# Data set of electron affinity and band gap for films that contain barium

The electron affinity and band gap given here for 9 films that contain barium were obtained by calculation, using PBEsol as implemented in SIESTA. The calculations use structures that had first been relaxed with r2SCAN.

\begin{tabular}{lrrrr}
\hline
crystal & crystal structure & film & electron affinity (eV) & band gap (eV) \\
\hline
BaZnF4(010) & Cmc2\_1 & 21.8 Å & 2.3 & 4.86 \\
BaMgC2O6(11-20) & R-3m & 5.0 Å & 2.0 & 4.14 \\
BaO2(110) & I4/mmm & 13.3 Å & 0.6 & 2.22 \\
BaSnS2(010) & P2\_1/c & 18.1 Å & 1.8 & 1.84 \\
BaHfAs2(11-20) & R-3m & 4.0 Å & 2.7 & 0.95 \\
Ba2FeBiO6(110) & Fm-3m & 5.8 Å & 4.0 & 0.73 \\
BaZrS3(100) & Pnma & 3.5 Å & 4.0 & 0.61 \\
BaNiF4(010) & Cmc2\_1 & 14.4 Å & 5.0 & 0.55 \\
BaRu2O6(11-20) & P-31m & 5.3 Å & 4.5 & 0.39 \\
\hline
\end{tabular}

In most cases, a crystal whose band gap is larger has an electron affinity that is smaller, although there are exceptions. Compare BaZnF4(010) with BaO2(110). Although BaZnF4(010) has the larger band gap (4.86 eV, against 2.22 eV for BaO2(110)), its electron affinity of 2.3 eV is larger than the 0.6 eV of BaO2(110). BaZnF4(010) has the largest band gap in this set, 4.86 eV, while BaRu2O6(11-20) has the smallest, 0.39 eV.